## Computed volume per atom and density of states near the Fermi level of crystals that contain indium

Below are the volume per atom and density of states near the Fermi level of 16 crystals that contain indium. All values come from RPBE calculations run in SIESTA 5.4.2.

```
crystal                    volume per atom (Å³)  DOS within 0.2 eV of the Fermi level (states/eV per atom)
GaInTe2 (P4/mmm)                          30.25                                                      0.502
La3InN (Pm-3m)                            28.07                                                      0.498
InCd3As2P (P-6m2)                         27.17                                                      0.551
GaIn2As2N (P3m1)                          24.11                                                      0.113
Zn3InAs2P (P-6m2)                         22.76                                                      0.445
AlInSbN (Pmm2)                            21.96                                                      0.324
InCuAu (P3m1)                             18.91                                                      0.331
InCuAg2 (P3m1)                            18.90                                                      0.269
InCuAg (P3m1)                             18.70                                                      0.281
InNiAu (P6_3/mmc)                         18.04                                                      0.605
InNiAg (P6_3/mmc)                         17.91                                                      0.577
InNi2Sb (Pmn2_1)                          17.55                                                      0.433
InCuPd (P3m1)                             17.04                                                      0.371
InNiCu (P3m1)                             15.46                                                      0.525
In3B5C (Amm2)                             13.45                                                      0.239
AlInO3 (cubic perovskite)                 10.49                                                      0.268
```

We see no clear link between the density of states near the Fermi level and the volume per atom for these crystals. As is usual for RPBE, volumes run slightly large and densities slightly small compared with measurements.